**Crystals with the zinc-blende structure: computed band gaps**

Using FLEUR MaX-R8.1 at the LDA level, we obtain the band gaps of 11 crystals with the zinc-blende structure, listed in the table. Before these calculations, we relax the crystal structures with PBEsol. We compute the mean atomic mass from the formula rather than from the simulations.

| crystal | band gap (eV) | mean atomic mass (u) |
|---|---|---|
| GaP | 1.43 | 50.35 |
| HgSe | 0.00 | 139.78 |
| MnTe | 0.00 | 91.27 |
| GaSb | 0.00 | 95.74 |
| AgI | 1.05 | 117.39 |
| BAs | 1.12 | 42.87 |
| GaBi | 0.00 | 139.35 |
| GaN | 1.78 | 41.87 |
| InP | 0.45 | 72.90 |
| GaAs | 0.26 | 72.32 |
| BP | 1.17 | 20.89 |

In most cases a higher mean atomic mass comes with a smaller band gap. A case that does not fit is the comparison of AgI (mean atomic mass 117.39 u, band gap 1.05 eV) with MnTe (mean atomic mass 91.27 u, band gap 0.00 eV), where the higher mean atomic mass is accompanied by a larger band gap.

We expect the band gaps calculated with LDA to be smaller than measured values in most cases.